### Values of volume per atom and density across elemental crystals

Calculations with PBEsol in VASP 6.6.1 give the volume per atom and density of 16 elemental crystals, collected in the table.

```
crystal,volume per atom (Å³),density (g/cm³)
Rb (Pm-3m),94.08,1.51
K (Cmce),73.41,0.88
K (Pm-3n),71.94,0.90
Ca (Pm-3m),41.78,1.59
Br (diamond),40.23,3.30
Na (Pm-3m),38.57,0.99
Na (I4/mmm),36.60,1.04
Tl (P-1),28.66,11.84
Te (Pm-3n),27.35,7.75
Sc (bcc),23.90,3.12
Cl (hcp),20.53,2.87
Ge (Pm-3n),18.94,6.37
As (fcc),18.49,6.73
Ga (I4_1/amd),18.35,6.31
Ag (Cmce),18.05,9.92
F (bcc),9.16,3.44
```

The largest volume per atom belongs to Rb (94.08 Å³), the smallest to F (9.16 Å³). Crystals with a higher density tend to have a smaller volume per atom. The trend does not hold for Tl and F. Although the density of Tl is higher (11.84 g/cm³ versus 3.44 g/cm³), its volume per atom, 28.66 Å³, is larger than that of F, 9.16 Å³. Tl is the denser of the two despite its larger volume per atom, because its mean atomic mass is higher: 204.4 u against 19.0 u for F.